Band gaps of crystals of space group R32 that contain tin

We take 6 crystals of space group R32 that contain tin and compare their band gaps, calculated with LDA using GPAW. The crystal structures were relaxed beforehand with PBEsol, a different method from the one used here. No calculation is needed for the mean atomic mass, since the formula fixes it.

```
crystal    band gap (eV)  mean atomic mass (u)
BaAl2SnO6           0.28                  40.6
Au5Sn               0.00                 183.9
Ta3Nb3Sn2           0.00                 132.4
MgSnO3              2.26                  38.2
ZnSnO3              1.10                  46.4
CdSnO3              0.42                  55.8
```

Crystals with a larger band gap tend to have a lower mean atomic mass, though not in every case. The trend fails for ZnSnO3 and BaAl2SnO6. ZnSnO3 leads in band gap, 1.10 eV to 0.28 eV, and yet its mean atomic mass of 46.4 u is higher than the 40.6 u of BaAl2SnO6.